**Degree of spin polarisation near the Fermi level, net spin moment per atom and density of states near the Fermi level in a set of crystals of three elements**

The table below gives the degree of spin polarisation near the Fermi level, net spin moment per atom and density of states near the Fermi level of 7 crystals of three elements. I calculated all values with PBE in CP2K. Before these calculations, I relaxed the crystal structures with rVV10.

```json
[
  {"crystal": "Re2TeS3", "structure": "P3m1", "degree of spin polarisation (%)": 11.1, "net moment per atom (μB)": 0.07, "DOS within 0.2 eV of the Fermi level (states/eV per atom)": 0.75},
  {"crystal": "ReMoS4", "structure": "P-6m2", "degree of spin polarisation (%)": 31.6, "net moment per atom (μB)": 0.11, "DOS within 0.2 eV of the Fermi level (states/eV per atom)": 0.50},
  {"crystal": "ReSn2S6", "structure": "P-3m1", "degree of spin polarisation (%)": 38.6, "net moment per atom (μB)": 0.11, "DOS within 0.2 eV of the Fermi level (states/eV per atom)": 0.29},
  {"crystal": "ReTeSe", "structure": "P-3m1", "degree of spin polarisation (%)": 42.6, "net moment per atom (μB)": 0.26, "DOS within 0.2 eV of the Fermi level (states/eV per atom)": 0.71},
  {"crystal": "TiVTe4", "structure": "P2/m", "degree of spin polarisation (%)": 56.5, "net moment per atom (μB)": 0.24, "DOS within 0.2 eV of the Fermi level (states/eV per atom)": 0.57},
  {"crystal": "VSnS4", "structure": "C2/m", "degree of spin polarisation (%)": 65.1, "net moment per atom (μB)": 0.14, "DOS within 0.2 eV of the Fermi level (states/eV per atom)": 0.49},
  {"crystal": "HfVS4", "structure": "C2/m", "degree of spin polarisation (%)": 92.7, "net moment per atom (μB)": 0.17, "DOS within 0.2 eV of the Fermi level (states/eV per atom)": 0.48}
]
```

At 0.26 μB, the net spin moment per atom of ReTeSe is the largest in the set. The smallest net spin moment per atom belongs to Re2TeS3, with 0.07 μB. A higher degree of spin polarisation near the Fermi level usually goes together with a larger net spin moment per atom in this table. The tendency does not hold for VSnS4 and ReTeSe. The degree of spin polarisation near the Fermi level is 65.1 % for VSnS4 and 42.6 % for ReTeSe, so it is higher for VSnS4, whereas the net spin moment per atom of VSnS4 (0.14 μB) is smaller than that of ReTeSe (0.26 μB).